## Table of mean nearest-neighbour distance, density and formation energy for crystals of space group P3m1

This table contains calculated values of the mean nearest-neighbour distance, density and formation energy for 11 crystals of space group P3m1. The calculations were made with rVV10 in Quantum ESPRESSO. Unlike the other values, the mean atomic mass is obtained from the formula alone.

```
crystal    mean nearest-neighbour distance (Å)  density (g/cm³)  mean atomic mass (u)  formation energy (eV/atom)
NbVN2                                    1.919             5.84                  43.0                     -0.8705
Mo2TeSeS2                                2.529             6.11                  77.1                     -0.6423
In3GeSbS7                                2.649             4.57                  63.6                     -0.5415
BaAlSiH                                  2.157             3.73                  48.4                     -0.4899
InGe2BiS5                                2.650             4.96                  69.9                     -0.4757
Pt2TeSeS2                                2.571             8.41                 110.1                      0.0308
SiGe3                                    2.461             4.39                  61.5                      0.0408
SiSn3                                    2.708             4.92                  96.1                      0.1381
SiC3                                     1.661             3.20                  16.0                      0.4395
SiC                                      1.806             2.85                  20.0                      0.5275
AlB2Sb3                                  2.425             5.51                  69.0                      0.5461
```

The largest mean nearest-neighbour distance in the table is found for SiSn3 (2.708 Å), the smallest for SiC3 (1.661 Å). A tendency is seen for the mean atomic mass to be higher in crystals whose mean nearest-neighbour distance is larger. An exception is In3GeSbS7: its mean nearest-neighbour distance is larger than that of Mo2TeSeS2 (2.649 Å against 2.529 Å), yet its mean atomic mass is lower (63.6 u against 77.1 u).